This report covers 12 crystals of space group C2/m. Their volume per atom and formation energy were obtained from PBE calculations carried out with VASP. We list the mean atomic mass as well, but it is fixed by the formula and not computed in these runs. The volumes from PBE are usually slightly too large, which leaves the densities slightly too low.

| crystal | volume per atom (Å³) | mean atomic mass (u) | formation energy (eV/atom) |
|---|---|---|---|
| Li2V4O11 | 11.7 | 23.16 | -2.31 |
| Y6ScInN8 | 14.1 | 50.33 | -1.48 |
| ZrNb7N8 | 11.0 | 53.35 | -1.12 |
| PtMoPb2Cl12 | 31.7 | 70.68 | -0.87 |
| Mg2PdPt | 16.6 | 87.53 | -0.55 |
| Na2TaNbP4 | 19.2 | 55.47 | -0.52 |
| Nb4V2BC4 | 11.8 | 48.40 | -0.49 |
| Er7Mn4C9 | 14.6 | 74.93 | -0.34 |
| DyFe6Ni6B6 | 10.1 | 48.14 | -0.31 |
| NiPdTe4 | 24.3 | 112.59 | -0.27 |
| Tb7Cr4B9 | 17.5 | 70.89 | 0.13 |
| Be8FeSi4 | 10.2 | 18.48 | 0.26 |

Crystals with a larger volume per atom tend to have a higher mean atomic mass as well, though this is not a strict rule. Compare PtMoPb2Cl12 with Mg2PdPt. Although PtMoPb2Cl12 has a larger volume per atom (31.7 Å³ versus 16.6 Å³), its mean atomic mass is lower (70.68 u versus 87.53 u). PtMoPb2Cl12 has the largest volume per atom in the table, at 31.7 Å³, and DyFe6Ni6B6 has the smallest volume per atom, at 10.1 Å³.